## The change in volume per atom, substitution energy and distance to the site's neighbours of cerium-doped crystals

The entries of the following table give the change in volume per atom, substitution energy and distance to the site's neighbours of 10 cerium-doped crystals, as computed with MACE-MPA-0 in MACE 0.3.16.

```
crystal     crystal structure                      defect  change in volume (%)  substitution energy (eV)  mean distance to neighbours (Å)
In2O3                    Ia-3  Ce-doped, cell of 40 atoms                  1.23                      -4.6                            2.268
Si2GeSn3N8                 Pm  Ce-doped, cell of 28 atoms                  1.60                      -2.7                            2.215
Si7Ge5N16                  P1  Ce-doped, cell of 28 atoms                  4.03                      -0.7                            2.178
Si5GeN8                   I-4  Ce-doped, cell of 28 atoms                  6.06                       0.1                            2.214
LaC2                   I4/mmm  Ce-doped, cell of 24 atoms                 -1.29                       0.2                            2.773
LaB4C2                   Amm2  Ce-doped, cell of 28 atoms                 -0.76                       0.4                            2.953
SrTiO3                 I4/mcm  Ce-doped, cell of 40 atoms                  4.06                       1.0                            2.174
Mo                        bcc  Ce-doped, cell of 32 atoms                  1.56                       1.4                            2.797
Si3Ge3N8                  P-6  Ce-doped, cell of 28 atoms                  6.89                       2.2                            2.138
W                         bcc  Ce-doped, cell of 32 atoms                  1.68                       2.6                            2.815
```

The change in volume per atom ranges from -1.29 % for Ce-doped LaC2 to 6.89 % for Ce-doped Si3Ge3N8. In these crystals, a larger distance to the site's neighbours generally goes along with a smaller change in volume per atom. The trend does not hold for every pair. For Ce-doped W the distance to the site's neighbours is 2.815 Å, larger than the 2.268 Å of Ce-doped In2O3, but the change in volume per atom of Ce-doped W is 1.68 %, which is larger than the 1.23 % found for Ce-doped In2O3. The 4 crystals that contain germanium have a mean change in volume per atom of 4.64 %, while the mean for the remaining crystals is 1.08 %. The distance to the site's neighbours is nearly identical for Ce-doped Si2GeSn3N8 and Ce-doped Si5GeN8, at 2.215 Å and 2.214 Å, but their change in volume per atom differs markedly, being 1.60 % and 6.06 % respectively.

All defects considered here are neutral. Their energies are given for atoms exchanged with the pure elements.